Here, 10 crystals that contain nitrogen are listed with their effective hole mass and band gap. Each value was computed with r2SCAN in Quantum ESPRESSO. These calculations start from structures that had already been relaxed with PBEsol.

| crystal | structure | hole mass (mₑ) | band gap (eV) |
|---|---|---|---|
| B2PN | P3m1 | 0.30 | 0.515 |
| ZnSiN2 | P3m1 | 0.67 | 1.000 |
| HfZnN2 | I4_1/amd | 0.58 | 1.170 |
| Sr3NCl3 | Pm-3m | 0.59 | 1.503 |
| B4PN3 | P-43m | 0.40 | 1.885 |
| Y4N3F3 | C2 | 2.32 | 2.043 |
| YSc3B2N6 | Cm | 1.51 | 2.443 |
| RbN3 | P4/mmm | 2.10 | 4.169 |
| CsN3 | P4/mmm | 2.09 | 4.206 |
| Si2N2O | Cmc2_1 | 2.43 | 5.445 |

The table spans values of the effective hole mass from 0.30 mₑ to 2.43 mₑ. The top value is found for Si2N2O. The bottom value is found for B2PN. The effective hole mass and the band gap seem to rise together. There may be exceptions to this.

Comparing ZnSiN2 and B4PN3 shows an exception. The effective hole mass is larger for ZnSiN2 (0.67 mₑ) than for B4PN3 (0.40 mₑ). The band gap, however, is smaller for ZnSiN2 (1.000 eV) than for B4PN3 (1.885 eV). A mean effective hole mass of 0.74 mₑ is found for the 3 crystals that contain boron. The remaining crystals give a mean of 1.54 mₑ.